A table of elastic constant C44 and lattice parameter a for crystals of space group Pa-3

The values in the table below are the elastic constant C44 and lattice parameter a of 14 crystals of space group Pa-3, calculated with PET-MAD-S 1.6 using UPET.

| crystal | C44 (GPa) | a (Å) |
|---|---|---|
| PtTe2 | 13 | 6.682 |
| HgSe2 | 15 | 6.790 |
| PdTe2 | 18 | 6.720 |
| CdSe2 | 24 | 6.674 |
| CdS2 | 28 | 6.344 |
| NiTe2 | 32 | 6.408 |
| ZnSe2 | 44 | 6.300 |
| ZnS2 | 49 | 5.941 |
| PdP2 | 57 | 5.744 |
| GaP | 62 | 6.696 |
| PtP2 | 92 | 5.732 |
| RuS2 | 92 | 5.645 |
| OsS2 | 104 | 5.641 |
| FeS2 | 106 | 5.401 |

The highest elastic constant C44 belongs to FeS2 and the lowest elastic constant C44 belongs to PtTe2, with values of 106 GPa and 13 GPa. The elastic constant C44 and the lattice parameter a broadly run against each other here, so that a higher elastic constant C44 usually comes with a smaller lattice parameter a. GaP and CdS2 go against the trend. With an elastic constant C44 of 62 GPa, GaP lies above CdS2 at 28 GPa, while its lattice parameter a is larger, at 6.696 Å against 6.344 Å. The 3 crystals that contain tellurium have a mean elastic constant C44 of 21 GPa, while the others average 61 GPa.